## Mean nearest-neighbour distance and minimum optical phonon frequency computed for crystals of space group P4/mmm that contain oxygen

Listed below are mean nearest-neighbour distance and minimum optical phonon frequency for 7 crystals of space group P4/mmm that contain oxygen. None of the values is measured, since all come from r2SCAN+D3(BJ)-ATM calculations in the unnamed code.

```
crystal	mean nearest-neighbour distance (Å)	min. optical phonon at Γ (cm⁻¹)
LaScAl2O6	1.98	-247.0
LaLuAl2O6	2.00	-95.7
LaYAl2O6	2.01	-61.6
LaAl2BiO6	2.03	-128.2
Ba2AlSbO6	2.12	116.5
Ba2NbAlO6	2.13	41.0
KLaHf2O6	2.21	-49.4
```

The data show a tendency for the mean nearest-neighbour distance and the minimum optical phonon frequency to move together. A crystal with a larger mean nearest-neighbour distance mostly has a higher minimum optical phonon frequency. One exception concerns KLaHf2O6 and Ba2AlSbO6. Of the two, KLaHf2O6 has the larger mean nearest-neighbour distance, at 2.21 Å compared with 2.12 Å. Its minimum optical phonon frequency of −49.4 cm⁻¹ is nevertheless lower than the 116.5 cm⁻¹ found for Ba2AlSbO6. Where a frequency in the table is negative, it should be read as imaginary. The structure is then not stable in this form.